### Density of states near the Fermi level, maximum shift of a host atom, outward shift of the neighbours and defect formation energy of niobium vacancies in crystals that contain silicon: calculated values

The values in the table are the density of states near the Fermi level, maximum shift of a host atom, outward shift of the neighbours and defect formation energy of 8 niobium vacancies in crystals that contain silicon, each calculated with PBEsol in VASP 6.6.1.

```
crystal,crystal structure,defect,DOS within 0.4 eV of the Fermi level (states/eV per atom),max. shift of a host atom (Å),mean outward shift of neighbours (Å),defect formation energy (eV)
TiNbSi4,Amm2,"Nb vacancy, cell of 29 atoms",0.309,0.21,-0.12,1.85
HfTiNb2Si4,R3m,"Nb vacancy (site 1 of 2), cell of 31 atoms",0.531,0.27,-0.25,1.89
Nb2MoSi6,C222,"Nb vacancy, cell of 35 atoms",0.307,0.16,-0.08,3.69
TiNbMoSi6,P2,"Nb vacancy, cell of 35 atoms",0.344,0.16,-0.07,3.88
NbSiAs,P4/nmm,"Nb vacancy, cell of 23 atoms",0.278,0.08,-0.03,3.89
NbWSi4,Cmmm,"Nb vacancy, cell of 35 atoms",0.295,0.13,-0.08,4.05
NbSi2,P6_222,"Nb vacancy, cell of 26 atoms",0.325,0.15,-0.06,4.11
NbSiC2,P3m1,"Nb vacancy (site 1 of 3), cell of 47 atoms",0.359,0.15,0.03,4.45
```

Among these crystals, the Nb vacancy in HfTiNb2Si4 had the largest maximum shift of a host atom, at 0.27 Å, and the Nb vacancy in NbSiAs the smallest, at 0.08 Å. Where the maximum shift of a host atom was larger, the defect formation energy was usually lower. Not every pair followed this tendency. The Nb vacancy in NbSiC2 had the larger maximum shift of a host atom (0.15 Å against 0.08 Å for the Nb vacancy in NbSiAs), yet its defect formation energy was higher: 4.45 eV against 3.89 eV.

The defects were neutral, and their energies referred to atoms exchanged with the pure elements.